### Ionisation energy, minimum direct gap, electron affinity and surface energy of films with (110) faces

Below are 11 films with (110) faces. We calculated their ionisation energy, minimum direct gap, electron affinity and surface energy with PBEsol, using Quantum ESPRESSO.

| crystal | crystal structure | film | ionisation energy (eV) | minimum direct gap (eV) | electron affinity (eV) | surface energy (J/m²) |
|---|---|---|---|---|---|---|
| ScN(110) | rock salt | 9.5 Å | 3.372 | 0.72 | 3.048 | 2.866 |
| SnS(110) | Pnma | 3.8 Å | 5.159 | 0.99 | 4.294 | 0.307 |
| CsKS(110) | half-Heusler | 13.7 Å | 3.259 | 1.87 | 1.494 | 0.204 |
| Zn2GeO4(110) | I-42d | 10.1 Å | 7.845 | 1.79 | 6.098 | 0.961 |
| CsCl(110) | CsCl type | 5.7 Å | 5.497 | 4.47 | 1.024 | 0.162 |
| Mg3BN3(110) | P4/mmm | 10.9 Å | 3.748 | 0.76 | 3.319 | 0.799 |
| Cs2SnCl6(110) | Fm-3m | 14.6 Å | 7.174 | 2.63 | 4.546 | 0.096 |
| BAs(110) | zinc blende | 8.5 Å | 5.198 | 1.26 | 4.828 | 1.692 |
| Si2N2O(110) | Cmc2_1 | 9.4 Å | 6.739 | 3.86 | 3.095 | 1.931 |
| HfSiO4(110) | I4_1/amd | 7.0 Å | 7.881 | 4.33 | 3.547 | 1.385 |
| Mg4ZnO5(110) | I4/m | 9.4 Å | 4.814 | 2.80 | 2.378 | 1.687 |

Of all crystals in the table, ScN(110) has the highest surface energy (2.866 J/m²). Cs2SnCl6(110) has the lowest surface energy (0.096 J/m²). Knowing the minimum direct gap of a crystal in this table does not help you guess its surface energy. Take the 3 crystals that contain caesium. On average, their surface energy is 0.154 J/m². The other crystals average 1.454 J/m².